### Fermi velocities across a set of crystals of space group I4mm

Using GPAW at the PBEsol level, we computed the Fermi velocities of 8 crystals of space group I4mm. The table collects these results. Keep in mind that the geometries come from a PBE relaxation carried out beforehand. The mean atomic mass in the table is not a result of the calculations. It follows from the formula alone.

```
crystal,mean atomic mass (u),mean Fermi velocity (×10⁵ m/s)
WSiGe,95,4.8
AlCoAg,65,4.3
AlCoCu,50,3.8
CoNiRu,73,3.2
CoNiMo,71,3.1
AlCuRu,64,2.9
AlCoRu,62,2.9
AlRhRu,77,2.5
```

No crystal in the table exceeds WSiGe in Fermi velocity (4.8 ×10⁵ m/s), and none falls below AlRhRu (2.5 ×10⁵ m/s). For these crystals, the mean atomic mass and the Fermi velocity appear to vary independently of each other. Compare AlCoAg and AlCuRu. The mean atomic mass hardly differs (65 u against 64 u), while the Fermi velocity differs clearly (4.3 ×10⁵ m/s against 2.9 ×10⁵ m/s). Averaged over the 4 crystals that contain ruthenium, the Fermi velocity is 2.9 ×10⁵ m/s. For the remaining crystals the average is 4.0 ×10⁵ m/s.